### Debye temperature and Young's modulus across crystals of space group R3m that contain arsenic

For each of 9 crystals of space group R3m that contain arsenic, we calculated the Debye temperature and Young's modulus with PET-MAD-S 1.6, using UPET 0.3.1.

\begin{tabular}{lrr}
\hline
crystal & elastic Debye temperature (K) & Young's modulus (GPa) \\
\hline
Ga7Sb6As & 258.12 & 77.0 \\
Al3GaSbAs3 & 334.90 & 91.4 \\
Al2Ga2SbAs3 & 323.47 & 92.4 \\
Ga5As4P & 337.70 & 103.8 \\
Al2In3Sb3As2 & 236.34 & 63.8 \\
B4SbAs2P & 640.07 & 264.3 \\
In5Sb3As2 & 203.71 & 55.6 \\
Ga4SbAs4N & 286.53 & 81.8 \\
Al3B2AsP4 & 595.63 & 154.6 \\
\hline
\end{tabular}

Sorting the table by Young's modulus shows the Debye temperature mostly increasing along with it. The trend has exceptions. Al2Ga2SbAs3 has a higher Young's modulus than Al3GaSbAs3 (92.4 GPa against 91.4 GPa), yet its Debye temperature, 323.47 K, is lower than that of Al3GaSbAs3, 334.90 K.